Crystals that contain oxygen: effective electron mass and band gap

Calculations with LDA in CP2K 2026.2 gave the effective electron mass and band gap shown here. The table contains 9 crystals that contain oxygen. These calculations start from structures relaxed with PBEsol. No calculation was needed for the mean atomic mass. The formula determines it. Measured band gaps are usually larger than those calculated with LDA.

| crystal | mean atomic mass (u) | electron mass (mₑ) | band gap (eV) |
|---|---|---|---|
| MgGeO3 (R-3) | 29.0 | 0.321 | 3.76 |
| MgZn4O5 (R3m) | 36.6 | 0.168 | 0.88 |
| ScGaO3 (R32) | 32.5 | 0.446 | 3.77 |
| AlGa3O6 (R3) | 33.2 | 0.275 | 3.20 |
| In2SiGeO7 (Cm) | 40.2 | 0.293 | 2.33 |
| AlGaIn2O6 (Cm) | 42.2 | 0.244 | 1.90 |
| ScAl2BiO6 (I-42m) | 40.4 | 0.288 | 2.34 |
| Mg4Zn3O7 (R-3m) | 29.0 | 0.285 | 2.64 |
| AlIn3O6 (Cm) | 46.7 | 0.223 | 1.44 |

Crystals with a larger band gap mostly have a larger effective electron mass as well. This is a tendency, and exceptions occur. AlGa3O6 and In2SiGeO7 form an exception. The band gap of AlGa3O6 is 3.20 eV, against 2.33 eV for In2SiGeO7. The effective electron mass of AlGa3O6 is 0.275 mₑ, which is smaller than the 0.293 mₑ of In2SiGeO7. ScGaO3 has the largest effective electron mass, with 0.446 mₑ. MgZn4O5 has the smallest, with 0.168 mₑ.